This table holds the calculated distance to the site's neighbours and change in volume per atom of 12 point defects in crystals that contain nickel. The calculations were done in SevenNet 0.13.0 at the SevenNet-0 level.

```
crystal,crystal structure,defect,mean distance to neighbours (Å),change in volume (%)
Ni2Ge,P6_3/mmc,"In-doped, cell of 36 atoms",2.6373,1.5
FeCoNi,I4mm,20% Zn,2.5447,4.2
CoNi2PdSi4,Pm,12.5% Pt,2.4360,1.5
NiPtSiGe,Pm,"Ga-doped, cell of 32 atoms",2.7241,0.7
Al4Co3Ni,Im-3m,"Mn-doped, cell of 32 atoms",2.4840,0.3
NiCuPdSn,Pmmm,12.5% Ag,2.7846,0.7
Al6NiAg2Pt,Cm,5.56% Si,2.9941,0.5
Ni,fcc,"C-doped, cell of 27 atoms",2.5473,0.6
NiWO4,P2/c,"Cr-doped, cell of 24 atoms",2.0467,0.2
CoNiRu2,Pmmm,12.5% Fe,2.5616,-1.4
FeCo3Ni3Ge,P4mm,"Mn-doped, cell of 32 atoms",2.4808,-0.2
Ni6SiGe,P4/mmm,16.7% Al,2.5028,4.9
```

The largest change in volume per atom in the table belongs to Ni6SiGe with 16.7% Al, with 4.9 %, and the smallest to CoNiRu2 with 12.5% Fe, with −1.4 %. For these crystals, the distance to the site's neighbours and the change in volume per atom appear to be unrelated. A similar distance to the site's neighbours does not guarantee a similar change in volume per atom. FeCoNi with 20% Zn and C-doped Ni have 2.5447 Å and 2.5473 Å, but 4.2 % and 0.6 %. Averaged over the 3 crystals that contain silicon, the change in volume per atom is 2.4 %. For the remaining crystals the mean is 0.7 %.